Table of bulk modulus, Young's modulus and lattice parameter b for crystals of space group P1 that contain selenium

We calculated the bulk modulus, Young's modulus and lattice parameter b of 7 crystals of space group P1 that contain selenium. The method was PET-MAD-S 1.6+D3(BJ), and the program was UPET 0.3.1. The results are in the table.

\begin{tabular}{lrrr}
\hline
crystal & bulk modulus (GPa) & Young's modulus (GPa) & b (Å) \\
\hline
Rb4B4Se5S7 & 22 & 26 & 7.13 \\
GaIn2Se3 & 31 & 43 & 6.79 \\
ZrSn3Se3S5 & 36 & 51 & 7.44 \\
Al4Cu4Te3SeS4 & 70 & 78 & 5.58 \\
Al2Cu2TeSeS2 & 72 & 79 & 5.52 \\
Al4Cu4TeSe3S4 & 75 & 81 & 5.48 \\
Mo3Se2S4 & 46 & 82 & 5.56 \\
\hline
\end{tabular}

The lattice parameter b was largest for ZrSn3Se3S5 (7.44 Å) and smallest for Al4Cu4TeSe3S4 (5.48 Å). Bulk modulus and lattice parameter b tended to move in opposite directions. A higher bulk modulus usually came with a smaller lattice parameter b. The tendency failed for ZrSn3Se3S5 and Rb4B4Se5S7. ZrSn3Se3S5 had a higher bulk modulus (36 GPa against 22 GPa). But its lattice parameter b of 7.44 Å was larger than the 7.13 Å of Rb4B4Se5S7.